The ionisation energy, band gap and electron affinity of films with (110) faces that contain selenium

We have now completed HSE06@PBE calculations in GPAW 26.7.0 for 7 films with (110) faces that contain selenium, and the table below gives the resulting ionisation energy, band gap and electron affinity for each of them. The structures used here were relaxed beforehand with PBE.

```
crystal       crystal structure                    film  ionisation energy (eV)  band gap (eV)  electron affinity (eV)
Na2Se(110)         antifluorite                   9.7 Å                   5.261            2.8                    2.41
Pb2SeS(110)                P4mm                  18.4 Å                   4.810            1.4                    3.38
Pb3SeS2(110)             I4/mmm                   9.1 Å                   4.827            1.4                    3.46
MgSe(110)             rock salt                   9.7 Å                   5.423            1.6                    3.78
CdSe(110)           zinc blende                   8.8 Å                   6.288            2.1                    4.23
Cd3Se2S(110)                  –  13 Å, S at the surface                   6.305            1.8                    4.53
SnSe2(110)                I-42d                  13.4 Å                   6.793            2.1                    4.73
```

Looking across the table, the ionisation energy and the electron affinity mostly move together, so that a higher ionisation energy usually comes with a larger electron affinity. Against this trend, Na2Se(110) combines a higher ionisation energy than Pb2SeS(110) (5.261 eV versus 4.810 eV) with an electron affinity that is smaller (2.41 eV versus 3.38 eV).